Calculated density of states near the Fermi level and work function for films with (100) faces that contain silicon

The table below lists 13 films with (100) faces that contain silicon. For each crystal it gives the density of states near the Fermi level and work function. All values were calculated with PBE in SIESTA. The structures used here were not relaxed with the same method. They were relaxed beforehand with PBEsol.

```
crystal	crystal structure	film	DOS within 0.2 eV of the Fermi level (states/eV per atom)	work function (eV)
TiSi(100)	Pnma	9.7 Å	0.53	2.64
HfSi2(100)	Fddd	6.3 Å	0.55	3.62
LaCu2Si2(100)	I4/mmm	6.2 Å	0.61	3.66
TiSi2(100)	Fddd	3.6 Å	0.62	3.69
NdRh2Si2(100)	I4/mmm	6.0 Å	0.66	3.72
ZrTiSi3Ge(100)	C2	4.3 Å	0.52	3.95
LaIrSi3(100)	I4mm	4.3 Å	0.64	3.97
LuOs2Si2(100)	I4/mmm	8.2 Å	0.85	4.32
VReSi4(100)	C2/m	7.7 Å	0.66	4.36
CoNiSi2(100)	P2_1	4.4 Å	0.58	4.59
NiSi(100)	Pnma	7.6 Å	0.57	4.65
PdPtSi2(100)	Pmn2_1	7.1 Å	0.38	4.68
TaSiAs(100)	P4/nmm	3.5 Å	0.49	4.75
```

- Which crystal has the highest density of states near the Fermi level? The answer is LuOs2Si2(100), with 0.85 states/eV per atom. The lowest density of states near the Fermi level is found for PdPtSi2(100), with 0.38 states/eV per atom.
- We looked for a connection between the work function and the density of states near the Fermi level. In this table, none is clearly visible.
- Look at LuOs2Si2(100) and VReSi4(100). They nearly share the same work function: 4.32 eV against 4.36 eV. But the density of states near the Fermi level of LuOs2Si2(100) is 0.85 states/eV per atom, while that of VReSi4(100) is 0.66 states/eV per atom.